## Calculated density of states near the Fermi level and work function of films with (110) faces

For 6 films with (110) faces, the density of states near the Fermi level and work function were computed with LDA in Quantum ESPRESSO, and the results appear in the table. Before these calculations, the crystal structures had been relaxed with PBE.

<table>
<tr><th>crystal</th><th>crystal structure</th><th>film</th><th>DOS within 0.2 eV of the Fermi level (states/eV per atom)</th><th>work function (eV)</th></tr>
<tr><td>Pt(110)</td><td>fcc</td><td>4.2 Å</td><td>2.719</td><td>5.726</td></tr>
<tr><td>In(110)</td><td>–</td><td>15 Å, In at the surface</td><td>0.449</td><td>4.122</td></tr>
<tr><td>LaC2(110)</td><td>I4/mmm</td><td>11.2 Å</td><td>0.369</td><td>2.746</td></tr>
<tr><td>ScAg(110)</td><td>CsCl type</td><td>7.3 Å</td><td>1.256</td><td>3.776</td></tr>
<tr><td>Fe2CoAu(110)</td><td>Pmmm</td><td>6.5 Å</td><td>1.090</td><td>5.144</td></tr>
<tr><td>NiCuAgSn(110)</td><td>F-43m</td><td>8.9 Å</td><td>0.456</td><td>4.717</td></tr>
</table>

The density of states near the Fermi level and the work function tended to go up together in this table. The tendency did not hold for ScAg(110) and NiCuAgSn(110). Although ScAg(110) had the higher density of states near the Fermi level, 1.256 states/eV per atom against 0.456 states/eV per atom, its work function was smaller (3.776 eV against 4.717 eV). At one end of the range was Pt(110), with a density of states near the Fermi level of 2.719 states/eV per atom. At the other was LaC2(110), with 0.369 states/eV per atom.